### Minimum direct gaps for crystals that contain selenium

For 9 crystals that contain selenium we calculated the minimum direct gaps with evGW0@r2SCAN in VASP. The values are set out in the following table. Structural relaxation was carried out separately, with r2SCAN+rVV10, prior to these calculations. Unlike the other columns, the mean atomic mass is fixed by the formula and not calculated.

| crystal | structure | mean atomic mass (u) | minimum direct gap (eV) |
|---|---|---|---|
| Pb3Te2Se | P-3m1 | 159.30 | 1.1 |
| W2TeSe3 | P3m1 | 122.03 | 1.6 |
| WSe2 | P6_3/mmc | 113.93 | 2.0 |
| Ge2Bi2Se5 | P-3m1 | 106.45 | 0.6 |
| Ge4Te3Se | Pm | 94.04 | 0.4 |
| Se2C | Pnma | 56.65 | 4.3 |
| Se2C | Pna2_1 | 56.65 | 4.5 |
| Se2C | rutile | 56.65 | 4.5 |
| Se2C | Pa-3 | 56.65 | 4.8 |

The largest minimum direct gap belongs to Se2C (Pa-3) (4.8 eV) and the smallest to Ge4Te3Se (0.4 eV). There is a general tendency for the mean atomic mass to be lower where the minimum direct gap is larger. Compare W2TeSe3 with Ge4Te3Se: minimum direct gap 1.6 eV against 0.4 eV, mean atomic mass 122.03 u against 94.04 u. Here the larger minimum direct gap comes with a higher mean atomic mass, contrary to the tendency. Splitting the table, the 4 crystals that contain carbon give a mean minimum direct gap of 4.5 eV and the others 1.1 eV.